### Table of surface energy, density of states near the Fermi level and work function for films that contain gold

The data set covers 9 films that contain gold. For each of them the table gives the surface energy, density of states near the Fermi level and work function, calculated with r2SCAN in VASP.

| crystal | crystal structure | film | surface energy (J/m²) | DOS within 0.2 eV of the Fermi level (states/eV per atom) | work function (eV) |
|---|---|---|---|---|---|
| TlAuSe2(100) | I-4m2 | 3.7 Å | 0.22 | 1.04 | 5.60 |
| TiAu4(100) | I4/m | 6.5 Å | 1.62 | 0.68 | 5.04 |
| AgAu(11-20) | WC type | 8.6 Å | 1.06 | 0.33 | 4.54 |
| NiAuSn(001) | I4/mmm | 12.5 Å | 0.73 | 0.67 | 4.51 |
| SrAuSi3(100) | I4mm | 4.4 Å | 0.78 | 0.48 | 4.08 |
| LaCuAuGe2(100) | I-4m2 | 8.5 Å | 1.24 | 0.42 | 3.95 |
| V8Au(101) | I4/mmm | 11.6 Å | 2.67 | 1.17 | 3.74 |
| Y5AuTe4(001) | I4/m | 9.1 Å | 0.57 | 0.59 | 3.18 |
| Ca3Au(010) | Pnma | 9.7 Å | 0.52 | 0.82 | 2.73 |

The density of states near the Fermi level ranges from 0.33 states/eV per atom for AgAu(11-20) up to 1.17 states/eV per atom for V8Au(101). Knowing the surface energy of a crystal in this table tells little about its density of states near the Fermi level.